### Summary of band gap and density for crystals of three elements

The following table contains calculated values of the band gap and density for 7 crystals of three elements. The calculations were performed in Quantum ESPRESSO 7.5 with PBEsol.

<table>
<tr><th>crystal</th><th>structure</th><th>band gap (eV)</th><th>density (g/cm³)</th></tr>
<tr><td>Na7LiS4</td><td>P-43m</td><td>2.5</td><td>1.9</td></tr>
<tr><td>ZnCdCl4</td><td>I-4</td><td>3.5</td><td>3.2</td></tr>
<tr><td>InCuCl4</td><td>R-3m</td><td>0.6</td><td>4.0</td></tr>
<tr><td>Y3AlN4</td><td>I4/mmm</td><td>0.4</td><td>5.4</td></tr>
<tr><td>Hg3Pb2Te5</td><td>I-4m2</td><td>0.4</td><td>7.0</td></tr>
<tr><td>NiIrRu</td><td>I4mm</td><td>0.0</td><td>15.3</td></tr>
<tr><td>Ta2Pt6Si</td><td>P-6</td><td>0.0</td><td>18.8</td></tr>
</table>

The density tends to decrease as the band gap increases. Crystals whose band gap is larger mostly show a lower density. This does not hold for ZnCdCl4 and Na7LiS4. The band gap is 3.5 eV for ZnCdCl4 and 2.5 eV for Na7LiS4, whereas the density is 3.2 g/cm³ for ZnCdCl4 and 1.9 g/cm³ for Na7LiS4, so that the density of ZnCdCl4 is higher.